Table of ruthenium-doped crystals with their change in volume per atom and gap between filled and empty levels

Calculations with r2SCAN, run in the unnamed code, provide the change in volume per atom and gap between filled and empty levels of the 7 ruthenium-doped crystals in the table below.

```
crystal  crystal structure                      defect  change in volume (%)  gap between filled and empty levels (eV)
LiTaO3                 R3c  Ru-doped, cell of 40 atoms                  0.44                                     0.000
GaN            zinc blende  Ru-doped, cell of 32 atoms                  1.11                                     0.000
Ge                 diamond  Ru-doped, cell of 54 atoms                 -0.35                                     0.135
CuSbS2                Pnma  Ru-doped, cell of 32 atoms                 -0.96                                     0.142
Ta3N5                 Cmcm  Ru-doped, cell of 48 atoms                 -0.37                                     0.573
Ta2O5                 Cmmm  Ru-doped, cell of 28 atoms                 -0.97                                     0.919
LiNbO3                 R-3  Ru-doped, cell of 40 atoms                 -0.91                                     1.770
```

As a rule, the gap between filled and empty levels is smaller where the change in volume per atom is larger. Ru-doped Ta3N5 runs against this tendency: its change in volume per atom is larger than that of Ru-doped CuSbS2 (-0.37 % against -0.96 %), yet its gap between filled and empty levels is larger (0.573 eV against 0.142 eV). The smallest change in volume per atom belongs to Ru-doped Ta2O5 (-0.97 %), the largest change in volume per atom to Ru-doped GaN (1.11 %). With -0.96 % and -0.97 %, Ru-doped CuSbS2 and Ru-doped Ta2O5 almost match in change in volume per atom, yet they reach a gap between filled and empty levels of 0.142 eV and 0.919 eV.